Calculated with PET-OMat-S in UPET, the outward shift of the neighbours, maximum shift of a host atom and defect formation energy of 9 point defects in crystals that contain aluminium are collected in the table below.

```
crystal    crystal structure                                                                 defect  mean outward shift of neighbours (Å)  max. shift of a host atom (Å)  defect formation energy (eV)
AlGaO3                   R-3                                           Al vacancy, cell of 39 atoms                                  0.22                          0.327                        11.546
Al4Sb2AsP                 Cm                                     Sb-on-P antisite, cell of 32 atoms                                  0.22                          0.235                         0.700
InAlSb2               Pmn2_1                                    In-on-Al antisite, cell of 32 atoms                                  0.13                          0.133                         0.047
Sc2AlGaO6                 R3                                    Sc-on-Ga antisite, cell of 40 atoms                                  0.06                          0.095                        −4.147
Zr2Al               P6_3/mmc                                           Al vacancy, cell of 35 atoms                                  0.00                          0.184                         1.653
AlCo                  P4/mmm  Co vacancy, −0.5% biaxial strain in the (001) plane, cell of 31 atoms                                 −0.06                          0.063                         0.170
AlInSbAs                 R3m                                    Al-on-In antisite, cell of 28 atoms                                 −0.14                          0.150                        −0.238
Al4Ga3As7                R3m                             As vacancy (site 1 of 7), cell of 41 atoms                                 −0.21                          0.224                         3.538
AlIn2Sb3                P3m1                             In vacancy (site 2 of 2), cell of 23 atoms                                 −0.33                          0.371                         2.204
```

The largest maximum shift of a host atom in the table belongs to the In vacancy in AlIn2Sb3 (0.371 Å), the smallest to the Co vacancy in AlCo (0.063 Å). By and large, maximum shift of a host atom increases along with defect formation energy across these crystals. Compare the Co vacancy in AlCo with the Al-on-In antisite in AlInSbAs. The defect formation energy of the Co vacancy in AlCo is higher (0.170 eV against −0.238 eV), yet its maximum shift of a host atom (0.063 Å) is smaller than that of the Al-on-In antisite in AlInSbAs (0.150 Å). For these neutral defects, the energies assume exchange of atoms with the pure elements.